Table of minimum direct gap, electron affinity and ionisation energy for films with (11-20) faces

This table collects calculated minimum direct gap, electron affinity and ionisation energy for 10 films with (11-20) faces. The method throughout is PBE+D3(BJ), and the program is SIESTA 5.4.2. Before these calculations, the structures had been relaxed with another method, r2SCAN.

```json
[
  {"crystal": "CaSb2O6(11-20)", "crystal structure": "P-31m", "film": "5.3 Å", "minimum direct gap (eV)": 2.34, "electron affinity (eV)": 4.271, "ionisation energy (eV)": 6.612},
  {"crystal": "CaClF(11-20)", "crystal structure": "P6_3/mmc", "film": "9.8 Å", "minimum direct gap (eV)": 5.30, "electron affinity (eV)": 0.944, "ionisation energy (eV)": 6.244},
  {"crystal": "MgZnSe2(11-20)", "crystal structure": "P3m1", "film": "10.4 Å", "minimum direct gap (eV)": 2.54, "electron affinity (eV)": 3.432, "ionisation energy (eV)": 5.976},
  {"crystal": "Al2AsP(11-20)", "crystal structure": "R3m", "film": "7.9 Å", "minimum direct gap (eV)": 1.58, "electron affinity (eV)": 4.067, "ionisation energy (eV)": 5.374},
  {"crystal": "GaAlAs2(11-20)", "crystal structure": "R3m", "film": "8.1 Å", "minimum direct gap (eV)": 1.61, "electron affinity (eV)": 3.898, "ionisation energy (eV)": 5.061},
  {"crystal": "In3AsP2(11-20)", "crystal structure": "P3m1", "film": "6.4 Å", "minimum direct gap (eV)": 0.90, "electron affinity (eV)": 4.340, "ionisation energy (eV)": 5.001},
  {"crystal": "InB3Sb2P2(11-20)", "crystal structure": "R3m", "film": "9.3 Å", "minimum direct gap (eV)": 0.64, "electron affinity (eV)": 4.279, "ionisation energy (eV)": 4.684},
  {"crystal": "NaBiS2(11-20)", "crystal structure": "R-3m", "film": "4.1 Å", "minimum direct gap (eV)": 2.52, "electron affinity (eV)": 2.347, "ionisation energy (eV)": 4.649},
  {"crystal": "CsCd4P3(11-20)", "crystal structure": "R-3m", "film": "8.7 Å", "minimum direct gap (eV)": 0.69, "electron affinity (eV)": 3.065, "ionisation energy (eV)": 3.752},
  {"crystal": "CaAgAs(11-20)", "crystal structure": "P6_3/mmc", "film": "4.4 Å", "minimum direct gap (eV)": 0.67, "electron affinity (eV)": 3.061, "ionisation energy (eV)": 3.728}
]
```

Broadly, the ionisation energy follows the minimum direct gap: a larger minimum direct gap mostly goes with a higher ionisation energy. NaBiS2(11-20) and Al2AsP(11-20) show an exception. The minimum direct gap is larger for NaBiS2(11-20) (2.52 eV, against 1.58 eV for Al2AsP(11-20)), yet the ionisation energy of NaBiS2(11-20) is lower: 4.649 eV against 5.374 eV. Although the minimum direct gap of MgZnSe2(11-20) (2.54 eV) is close to that of NaBiS2(11-20) (2.52 eV), their ionisation energies are well apart, at 5.976 eV and 4.649 eV. The largest minimum direct gap in the table belongs to CaClF(11-20) (5.30 eV). The smallest minimum direct gap belongs to InB3Sb2P2(11-20) (0.64 eV). Of the crystals listed, 4 contain phosphorus. Their mean minimum direct gap is 0.95 eV, while that of the others is 2.50 eV.